# Band gap, ionisation energy and electron affinity of films with (110) faces from calculation

Calculations with PBE in CP2K 2026.2 supply the band gap, ionisation energy and electron affinity of 12 films with (110) faces, and the table collects the results. The structures used here were not relaxed with the same method but had been relaxed beforehand with PBEsol.

```
crystal            crystal structure    film  band gap (eV)  ionisation energy (eV)  electron affinity (eV)
GeSnO4(110)                   I4_1md   9.2 Å            1.6                   8.076                    6.45
NbBO4(110)                  I4_1/amd   4.4 Å            2.4                   7.892                    5.44
CsRbNiF6(110)                  F-43m   6.1 Å            1.9                   7.426                    5.52
ZnS(110)                 zinc blende  15.1 Å            2.4                   6.038                    3.67
AlN(110)                 zinc blende   6.2 Å            2.5                   5.779                    3.32
HgS(110)                 zinc blende  12.5 Å            0.5                   5.509                    5.04
NaI(110)                   rock salt   6.8 Å            3.0                   5.386                    2.43
Mg3ZnO4(110)                  P4/mmm  10.6 Å            2.4                   4.834                    2.41
ReMoTe2S2(110)                  Imm2  10.0 Å            0.2                   4.692                    4.51
Pb4TeSe2S(110)                  P4mm  12.3 Å            0.7                   4.389                    3.66
Sn4Pb2Te3Se3(110)               P2/m   3.8 Å            0.2                   4.384                    4.17
YScN2(110)                    P4/mmm   4.7 Å            0.3                   2.732                    2.39
```

On the whole, the ionisation energy and the electron affinity rise together: where the ionisation energy is higher, the electron affinity is mostly larger too, with some exceptions. A counterexample is provided by AlN(110), whose ionisation energy of 5.779 eV is higher than the 4.692 eV of ReMoTe2S2(110), while its electron affinity (3.32 eV) is nevertheless smaller than the 4.51 eV of ReMoTe2S2(110).